Maximum zone-centre phonon frequency without LO shift, density of states at the Fermi level, minimum optical phonon frequency and volume per atom of crystals of space group Cmmm

What follows are calculated maximum zone-centre phonon frequency without LO shift, density of states at the Fermi level, minimum optical phonon frequency and volume per atom for 15 crystals of space group Cmmm. I did the calculations in VASP at the PBE level.

\begin{tabular}{lrrrr}
\hline
crystal & max. phonon at Γ, no LO shift (cm⁻¹) & DOS at the Fermi level (states/eV per atom) & min. optical phonon at Γ (cm⁻¹) & volume per atom (Å³) \\
\hline
TiV & 193.6 & 2.2 & -70 & 15.2 \\
CoAg & 209.6 & 1.1 & -59 & 14.7 \\
ZrTa & 124.3 & 1.7 & 13 & 20.2 \\
HfVSi2 & 359.5 & 0.5 & 50 & 15.2 \\
ZrVSi2 & 364.7 & 0.5 & 53 & 15.5 \\
TiNb & 172.1 & 1.8 & 63 & 17.5 \\
TaNb & 163.7 & 1.4 & 112 & 18.2 \\
TaW & 190.8 & 0.8 & 136 & 17.0 \\
VWO4 & 674.6 & 0.4 & 141 & 10.9 \\
WMoO4 & 699.4 & 0.3 & 142 & 11.2 \\
TiW & 231.3 & 1.5 & 145 & 16.2 \\
NbW & 226.0 & 0.6 & 162 & 16.9 \\
TiMo & 229.3 & 1.2 & 166 & 15.9 \\
TaMo & 214.0 & 0.7 & 167 & 16.9 \\
NbMo & 240.5 & 0.6 & 190 & 16.8 \\
\hline
\end{tabular}

There is a loose tendency for crystals with a higher density of states at the Fermi level to have a lower maximum zone-centre phonon frequency without LO shift. One case that goes against this is TiW and TaW: TiW has the higher density of states at the Fermi level of the two (1.5 states/eV per atom against 0.8 states/eV per atom), yet its maximum zone-centre phonon frequency without LO shift of 231.3 cm⁻¹ is higher than the 190.8 cm⁻¹ of TaW.

If you see a negative frequency in the table, please read it as an imaginary one. I take that as a sign that the structure is not stable in this form.